# Densities of states near the Fermi level for crystals of space group P3m1

The following densities of states near the Fermi level of 13 crystals of space group P3m1 come from calculations I ran in SIESTA 5.4.2 with PBEsol. The geometries come from a prior relaxation with r2SCAN. Note on the table: the mean atomic mass is taken from the formula and is not a calculated quantity.

| crystal | mean atomic mass (u) | DOS within 0.2 eV of the Fermi level (states/eV per atom) |
|---|---|---|
| Ga2Cu3Ag | 73.0 | 0.287 |
| Al2Cu3Ag | 58.7 | 0.304 |
| CuAuPdSn2 | 120.9 | 0.342 |
| Cu3AgPt2 | 114.8 | 0.360 |
| TiCrSiC3 | 27.3 | 0.375 |
| ZrHfTiS6 | 56.7 | 0.376 |
| TiWSiC3 | 49.3 | 0.379 |
| Ta2VMoC2 | 88.8 | 0.428 |
| TiMoSiC3 | 34.7 | 0.447 |
| CoNi2Mo2Si4 | 53.4 | 0.472 |
| TaNbP2 | 84.0 | 0.516 |
| Nb2CoNi2Si4 | 52.7 | 0.694 |
| TiGa2Ag | 73.8 | 0.837 |

TiGa2Ag has the highest density of states near the Fermi level in the table, at 0.837 states/eV per atom, and Ga2Cu3Ag the lowest, at 0.287 states/eV per atom. In this set, knowing the density of states near the Fermi level of a crystal tells little about its mean atomic mass. Down the group, the density of states near the Fermi level shows no steady trend: TiCrSiC3 0.375 states/eV per atom, TiMoSiC3 0.447 states/eV per atom, TiWSiC3 0.379 states/eV per atom.